**Table of band gap, ionisation energy and mean nearest-neighbour distance for a set of films that contain arsenic**

Calculations with r2SCAN in VASP have now been completed for 13 films that contain arsenic, and the table presents the resulting band gap, ionisation energy and mean nearest-neighbour distance.

```
crystal,crystal structure,film,band gap (eV),ionisation energy (eV),mean nearest-neighbour distance (Å)
AlGaSbAs(11-20),R3m,6.3 Å,0.36,5.2,2.4947
Ga3InAs2P2(010),Cm,6.0 Å,0.67,5.4,2.3862
In5As4P(100),I-4m2,6.4 Å,0.74,5.2,2.6080
AlIn2As2P(010),Imm2,6.2 Å,0.85,5.3,2.5203
In3SbAsP(010),Imm2,8.9 Å,0.91,4.9,2.6212
AlGa2Sb2As(010),Imm2,8.6 Å,0.94,4.9,2.5476
Al2SbAs(11-20),P3m1,12.5 Å,1.31,5.1,2.4952
GaAlAs2(010),Cm,10.0 Å,1.73,5.5,2.4308
Ga2SbAs(11-20),P3m1,4.2 Å,1.76,5.5,2.4482
Ga3In2As5(010),Cm,4.1 Å,1.86,5.4,2.4390
Tl3AsSe3(11-20),R3m,4.9 Å,2.06,4.6,2.6586
PbSbAsO6(11-20),P312,5.2 Å,3.52,6.9,1.8570
ScAsO4(110),I4_1/amd,4.8 Å,3.99,8.2,1.7689
```

On the whole, ionisation energy and mean nearest-neighbour distance move in opposite directions across the table, although individual crystals depart from this. The comparison of Ga2SbAs(11-20) with Ga3InAs2P2(010) runs against this tendency. Although the ionisation energy of Ga2SbAs(11-20) is higher, at 5.5 eV compared with 5.4 eV, its mean nearest-neighbour distance of 2.4482 Å is larger than the 2.3862 Å of Ga3InAs2P2(010).